# Zirconium-doped crystals: change in volume per atom, maximum atomic spin moment, substitution energy and distance to the site's neighbours

r2SCAN calculations in the unnamed code gave the change in volume per atom, maximum atomic spin moment, substitution energy and distance to the site's neighbours listed here for 11 zirconium-doped crystals.

| crystal | crystal structure | defect | change in volume (%) | max. spin moment of an atom (μB) | substitution energy (eV) | mean distance to neighbours (Å) |
|---|---|---|---|---|---|---|
| BiFeO3 | R3c | Zr-doped, cell of 40 atoms | 2.94 | 3.89 | -4.653 | 2.0939 |
| Ba2TiRuO6 | Fm-3m | Zr-doped, cell of 40 atoms | 2.06 | 1.12 | -0.781 | 2.0650 |
| Mg3Nb6O11 | P-3m1 | Zr-doped, cell of 40 atoms | 0.66 | 0.09 | -0.616 | 2.1585 |
| FeNi3 | Cu3Au type | Zr-doped, cell of 32 atoms | 2.58 | 3.30 | -0.316 | 2.5837 |
| TaNb2Co3 | P4/mmm | Zr-doped, cell of 24 atoms | 0.97 | 1.69 | -0.281 | 2.7211 |
| Nb2O5 | C2/c | Zr-doped, cell of 28 atoms | 2.32 | 0.64 | 0.612 | 2.0998 |
| ZnS | wurtzite | Zr-doped, cell of 36 atoms | 2.00 | 1.02 | 0.998 | 2.5341 |
| ZnTe | zinc blende | Zr-doped, cell of 32 atoms | 2.02 | 1.19 | 1.055 | 2.8432 |
| Ba2LaTaO6 | R-3 | Zr-doped, cell of 40 atoms | 0.87 | 0.15 | 1.813 | 2.0928 |
| YScTa2O8 | P2 | Zr-doped, cell of 48 atoms | -0.42 | 0.06 | 1.908 | 2.1531 |
| ScTaO4 | P2/c | Zr-doped, cell of 24 atoms | 1.15 | 0.10 | 2.005 | 2.1195 |

- On the whole, the change in volume per atom is larger where the maximum atomic spin moment is larger.
- Compare Zr-doped TaNb2Co3 and Zr-doped Nb2O5: the maximum atomic spin moment of Zr-doped TaNb2Co3 is larger (1.69 μB against 0.64 μB), but its change in volume per atom is smaller (0.97 % against 2.32 %).
- The maximum atomic spin moment ranges from 0.06 μB for Zr-doped YScTa2O8 to 3.89 μB for Zr-doped BiFeO3.

Defect energies are for neutral defects, with atoms exchanged with the pure elements.